Here are 11 crystals that contain oxygen. The effective hole mass and minimum direct gap in each row come from PBEsol+D3(BJ) calculations run in GPAW. All structures were first relaxed with PBEsol. The calculations here then started from them.

```
crystal,hole mass (mₑ),minimum direct gap (eV)
RbTlO (P4/nmm),0.95,1.0
KClO3 (P2_1/m),5.95,5.4
Mg3Zn4CdO8 (Pm),0.67,0.9
SnSiO4 (Cmmm),1.35,2.1
AlGaIn2O6 (P-6m2),1.77,2.1
IClO (R-3),1.15,1.4
AlGa3O6 (Cm),3.19,2.7
CdCO3 (R-3c),1.61,3.7
In2Ge2O7 (Fd-3m),1.76,1.4
SiO2 (P4_12_12),1.77,5.6
Si3SnO8 (P2/m),1.33,3.0
```

Crystals with a larger effective hole mass mostly have a larger minimum direct gap too. Compare In2Ge2O7 and Si3SnO8. The effective hole mass of In2Ge2O7 is larger, 1.76 mₑ against 1.33 mₑ, but its minimum direct gap is smaller: 1.4 eV against 3.0 eV. In2Ge2O7 and SiO2 have nearly the same effective hole mass, 1.76 mₑ and 1.77 mₑ, but clearly different minimum direct gaps: 1.4 eV against 5.6 eV.